### Crystals of three elements: Fermi velocities

Below are Fermi velocities for 6 crystals of three elements, as obtained from calculations with PW91 in SIESTA. Prior to these calculations, all structures had been relaxed with PBEsol. Unlike the other columns, the mean atomic mass does not come from the calculations but from the formula.

| crystal | structure | mean atomic mass (u) | mean Fermi velocity (×10⁵ m/s) |
|---|---|---|---|
| MnCo2Si | Heusler | 50.2 | 5.31 |
| TiCoCu2 | P4mm | 58.5 | 2.81 |
| Fe2TeSe | P-6m2 | 79.6 | 2.80 |
| HfWN2 | P-6m2 | 97.6 | 2.80 |
| Ga2FePt | P4/mmm | 97.6 | 4.80 |
| PtTeSe | P3m1 | 133.9 | 5.23 |

In this table, Fermi velocity and mean atomic mass appear unrelated. With almost equal Fermi velocity values, 5.31 ×10⁵ m/s for MnCo2Si and 5.23 ×10⁵ m/s for PtTeSe, the two differ clearly in mean atomic mass: 50.2 u against 133.9 u.